What follows is a set of 8 crystals of space group P3m1, with the volume per atom and elastic constant C13 of each worked out by calculation with PBE in ABINIT.

| crystal | volume per atom (Å³) | C13 (GPa) |
|---|---|---|
| YScInN3 | 13.10 | 83.7 |
| Al3P2N | 17.19 | 53.1 |
| AlGaSbAs | 26.78 | 23.5 |
| ScAl2InN4 | 12.93 | 101.5 |
| AlGaSbP | 25.08 | 26.3 |
| Al2PN | 15.26 | 62.5 |
| AlGaInP3 | 22.66 | 36.4 |
| MgGeN2 | 12.30 | 59.5 |

On the whole, crystals with a higher elastic constant C13 have a smaller volume per atom, though the rule is not strict. One pair that breaks the pattern is YScInN3 and MgGeN2. Although YScInN3 has a higher elastic constant C13 (83.7 GPa, compared with 59.5 GPa for MgGeN2), its volume per atom is larger (13.10 Å³, compared with 12.30 Å³). The elastic constant C13 spans the range from 23.5 GPa for AlGaSbAs to 101.5 GPa for ScAl2InN4. The 3 crystals that contain gallium have a mean elastic constant C13 of 28.7 GPa, against 72.1 GPa for the rest.